Formation energy and mean nearest-neighbour distance for a set of crystals of space group C222

Below are 8 crystals of space group C222. Their formation energy and mean nearest-neighbour distance come from PBEsol calculations run in VASP. The mean atomic mass is not a calculated result. It follows directly from the formula.

| crystal | mean atomic mass (u) | formation energy (eV/atom) | mean nearest-neighbour distance (Å) |
|---|---|---|---|
| Si11C | 26.75 | 0.4011 | 2.368 |
| Ti3VSi8 | 34.94 | -0.6481 | 2.494 |
| Ti3NbSi8 | 38.43 | -0.6738 | 2.527 |
| Ti3TaSi8 | 45.77 | -0.6545 | 2.526 |
| Nb3Al4Co3Cu2 | 57.54 | -0.0229 | 2.551 |
| Ti2TaVSi4Ge4 | 60.87 | -0.4847 | 2.545 |
| ZrTaW2Si8 | 72.04 | -0.4460 | 2.530 |
| Zr2TaGe6 | 88.80 | -0.5280 | 2.707 |

The largest mean nearest-neighbour distance in the set belongs to Zr2TaGe6 at 2.707 Å, the smallest to Si11C at 2.368 Å. As a tendency, the crystals with the higher mean atomic masses are also those with the larger mean nearest-neighbour distances, with some exceptions. One case against the tendency: ZrTaW2Si8 has a mean atomic mass of 72.04 u and Nb3Al4Co3Cu2 one of 57.54 u, but the mean nearest-neighbour distance of ZrTaW2Si8 (2.530 Å) is smaller than that of Nb3Al4Co3Cu2 (2.551 Å). The series Ti3VSi8 2.494 Å, Ti3NbSi8 2.527 Å, Ti3TaSi8 2.526 Å differs in one element only, taken from successive rows of one group. The mean nearest-neighbour distance shows no steady trend.